## The Young's modulus, formation energy, bulk modulus and density of crystals that contain silver

I used SevenNet with SevenNet-l3i5 to calculate the Young's modulus, formation energy, bulk modulus and density for 20 crystals that contain silver. The table gives the values I obtained.

```
crystal             Young's modulus (GPa)  formation energy (eV/atom)  bulk modulus (GPa)  density (g/cm³)
CuAgHgI4 (P222)                        15                     −0.3662                  13            5.515
CoAgBi4 (P2_1/c)                       18                      0.0972                  48           10.736
Cd2FeAgTe4 (Cm)                        27                     −0.1912                  28            5.540
Ag3AuSn4 (Cmce)                        28                     −0.0316                  63            8.675
ZrCrAgSe4 (P2/m)                       35                     −0.7559                  45            5.655
Ag2HgSnS4 (Ama2)                       37                     −0.2366                  49            5.374
InNiAg2Au (R3m)                        49                      0.0761                 105           11.013
AlCo2Ag2Sb (P3m1)                      53                     −0.0294                  90            7.951
Ag3Pd3Sn2 (Pmm2)                       68                     −0.2869                 114           10.336
NaAgO (P4/mmm)                         70                     −0.7115                  53            5.066
Al2Cu5Ag (Amm2)                        77                     −0.1365                 120            7.506
Sr2AgAuO4 (C2/m)                       78                     −1.5330                  74            6.926
AgAu2Pd (P-6m2)                        82                     −0.0557                 145           14.485
Mn2Ag3Pd3 (I4mm)                       95                     −0.0808                 108            9.668
Al2Ni2Cu3Ag (Pmm2)                    101                     −0.2108                 132            7.602
Ca4AgAuO6 (C2/m)                      104                     −1.9646                  80            5.440
AlCoAgPt (P4mm)                       107                     −0.1457                 197           11.336
CuAg2Mo2 (I4mm)                       108                      0.4591                 175           10.136
Zr2GaNi8Ag (R3m)                      142                     −0.4181                 194            8.688
TaNbAg2O6 (Fm-3m)                     207                     −1.8541                 201            7.537
```

As far as I can see, the bulk modulus tends to be higher where the Young's modulus is higher, with some exceptions. An example that breaks the pattern is Ca4AgAuO6 compared with Al2Cu5Ag. Its Young's modulus (104 GPa) is higher than that of Al2Cu5Ag (77 GPa), and still its bulk modulus (80 GPa) is lower than the 120 GPa of Al2Cu5Ag. The comparison of NaAgO with InNiAg2Au breaks the tendency too: NaAgO has a higher Young's modulus, 70 GPa rather than 49 GPa, but a bulk modulus that is lower, 53 GPa rather than 105 GPa. The Young's modulus ranges from 15 GPa for CuAgHgI4 to 207 GPa for TaNbAg2O6. The mean Young's modulus is 115 GPa among the 4 crystals that contain oxygen and 65 GPa among those that do not.